Table of maximum shift of a host atom and maximum gap near the Fermi level for point defects in crystals that contain sulfur

The maximum shift of a host atom and maximum gap near the Fermi level of 12 point defects in crystals that contain sulfur were calculated with PBE, using the unnamed code, and are collected in the table.

```
crystal	crystal structure	defect	max. shift of a host atom (Å)	max. gap near the Fermi level (eV)
Zn5TeSe3S	Imm2	Zn vacancy (site 2 of 5), cell of 29 atoms	0.619	0.7
Cd4SeS3	Pmm2	Se vacancy, cell of 31 atoms	0.716	1.2
MgCd2Te2S	I-4m2	H interstitial, cell of 31 atoms	0.875	1.1
ZrSO	P4/nmm	H interstitial, cell of 49 atoms	0.101	0.8
SnPS3	Pc	Sn vacancy (9-fold site), cell of 39 atoms	1.023	1.3
GeSnS4	–	S vacancy, sheet, cell of 23 atoms	0.353	0.5
BaHfS3	cubic perovskite	Hf vacancy, cell of 39 atoms	0.252	0.9
MgS	P3m1	S-on-Mg antisite (site 7 of 8), cell of 64 atoms	0.126	1.0
Cd3Hg2SeS4	R3m	Cu interstitial, cell of 31 atoms	1.112	0.3
Be3CdTe2S2	R3m	Cd vacancy, cell of 31 atoms	0.221	1.9
Ga2TeS2	I4_1md	Te vacancy, cell of 39 atoms	0.401	1.0
MgCdSeS	P3m1	Se-on-S antisite, cell of 36 atoms	0.100	1.4
```

At 1.9 eV, the maximum gap near the Fermi level of the Cd vacancy in Be3CdTe2S2 is the largest in the table. That of the Cu interstitial in Cd3Hg2SeS4, 0.3 eV, is the smallest. The maximum shift of a host atom does not follow the maximum gap near the Fermi level in any evident way in these data.